Calculations with Quantum ESPRESSO 7.5 at the PBEsol level supply the volume per atom, Fermi velocity and density of states near the Fermi level of the 9 crystals that contain vanadium assembled in the table. Mean atomic masses are included for reference and follow from the formulas rather than from any calculation.

```
crystal,mean atomic mass (u),volume per atom (Å³),mean Fermi velocity (×10⁵ m/s),DOS within 0.2 eV of the Fermi level (states/eV per atom)
TiV2W (Heusler),83,14.311,3.8,1.68
HfVB2 (P4/mmm),63,11.686,6.1,0.38
NbVCO (R3m),43,10.204,4.6,0.43
HfV3 (Cmmm),83,14.989,2.6,1.53
V3Cr (Fm-3m),51,12.395,4.1,1.39
V2W (I4/mmm),95,13.775,4.3,1.14
VNi2 (Immm),56,10.980,3.5,0.85
ZrVN2 (Imm2),43,10.339,2.0,0.61
V2ReW (Heusler),118,13.828,7.0,0.43
```

- The volume per atom spans the range from 10.204 Å³ for NbVCO to 14.989 Å³ for HfV3.
- Taken together, the entries show the mean atomic mass growing with the volume per atom in most cases, so that a larger volume per atom mostly goes with a higher mean atomic mass.
- One departure from the trend concerns HfV3 and V2ReW. Although the volume per atom of HfV3 is larger, at 14.989 Å³ compared with 13.828 Å³, its mean atomic mass is lower, 83 u against 118 u.
- The 3 crystals that contain tungsten have a mean volume per atom of 13.971 Å³, compared with 11.765 Å³ for the remainder.